Crystals of space group R-3m, calculated volume per atom, formation energy and density

This table holds calculated volume per atom, formation energy and density of 7 crystals of space group R-3m. Method: HSE06, program: unnamed code.

| crystal | volume per atom (Å³) | formation energy (eV/atom) | density (g/cm³) |
|---|---|---|---|
| AlAgO2 | 11.03 | -2.025 | 6.3 |
| AlInAu2O4 | 12.86 | -1.367 | 9.7 |
| SrReF6 | 13.86 | -2.951 | 5.8 |
| BaPd4O8 | 16.02 | -0.615 | 5.5 |
| Ti3Mo2 | 16.17 | -0.089 | 6.9 |
| Ag5Pt3 | 16.40 | -0.041 | 14.2 |
| Pt4GeSe5 | 18.36 | -0.078 | 11.3 |

The largest volume per atom belongs to Pt4GeSe5 (18.36 Å³), the smallest to AlAgO2 (11.03 Å³). A larger volume per atom is mostly found in crystals whose formation energy is higher. AlAgO2 does not fit this trend. Its formation energy is higher than that of SrReF6 (-2.025 eV/atom against -2.951 eV/atom), yet its volume per atom is smaller (11.03 Å³ against 13.86 Å³).